**Calculated mean nearest-neighbour distance and minimum direct gap of crystals with the zinc-blende structure**

For 10 crystals with the zinc-blende structure, the table gives mean nearest-neighbour distance and minimum direct gap. The values come from vdW-DF-cx calculations run in VASP 6.6.1. Unlike the other columns, the mean atomic mass needs no calculation beyond the formula.

| crystal | mean nearest-neighbour distance (Å) | minimum direct gap (eV) | mean atomic mass (u) |
|---|---|---|---|
| HfC | 2.1687 | 0.20 | 95.25 |
| GaAs | 2.4594 | 0.35 | 72.32 |
| TiC | 2.0351 | 0.38 | 29.94 |
| CdSe | 2.6477 | 0.47 | 95.69 |
| InP | 2.5532 | 0.53 | 72.90 |
| SnC | 2.1861 | 0.70 | 65.36 |
| GaN | 1.9508 | 1.73 | 41.87 |
| GaP | 2.3598 | 1.79 | 50.35 |
| BeTe | 2.4446 | 3.67 | 68.31 |
| SiC | 1.8917 | 4.50 | 20.05 |

As a rule, the entries with a higher mean atomic mass are also those with a larger mean nearest-neighbour distance. Compare HfC with BeTe. HfC has the higher mean atomic mass, 95.25 u against 68.31 u, and still its mean nearest-neighbour distance of 2.1687 Å is smaller than the 2.4446 Å of BeTe. CdSe and SiC mark the two ends of the range in mean nearest-neighbour distance, with 2.6477 Å and 1.8917 Å. The mean atomic mass barely separates HfC (95.25 u) from CdSe (95.69 u), whereas the mean nearest-neighbour distance does: 2.1687 Å against 2.6477 Å.